A table of crystals of space group I4/mmm: minimum direct gaps

Using PBE in GPAW 26.7.0, we calculated the minimum direct gaps of 12 crystals of space group I4/mmm, and the results are collected in the table below. Each structure had first been relaxed with PBEsol, a separate method from that used for the calculations themselves. The mean atomic mass is given by the formula of each crystal, not by the calculations.

| crystal | minimum direct gap (eV) | mean atomic mass (u) |
|---|---|---|
| Li2CN2 | 5.033 | 11 |
| Li2SiN2 | 1.930 | 14 |
| SiO2 | 6.575 | 20 |
| Li2GeN2 | 2.360 | 23 |
| Na2PtH4 | 2.147 | 35 |
| Li2Nb2PbO7 | 2.220 | 43 |
| YSc2InN4 | 0.698 | 44 |
| HfSn2O6 | 0.991 | 57 |
| ZrHf2O6 | 3.719 | 60 |
| Sr4As2O | 1.230 | 74 |
| CsAuI3 | 0.486 | 142 |
| Pb3Te2S | 0.204 | 151 |

For minimum direct gap, SiO2 sits at the upper end of the table with 6.575 eV and Pb3Te2S at the lower end with 0.204 eV. Where the minimum direct gap is larger, the mean atomic mass is usually lower. The trend is not without exceptions. The minimum direct gap of ZrHf2O6 is larger than that of Li2SiN2, 3.719 eV compared with 1.930 eV, but the mean atomic mass of ZrHf2O6 is higher: 60 u against 14 u.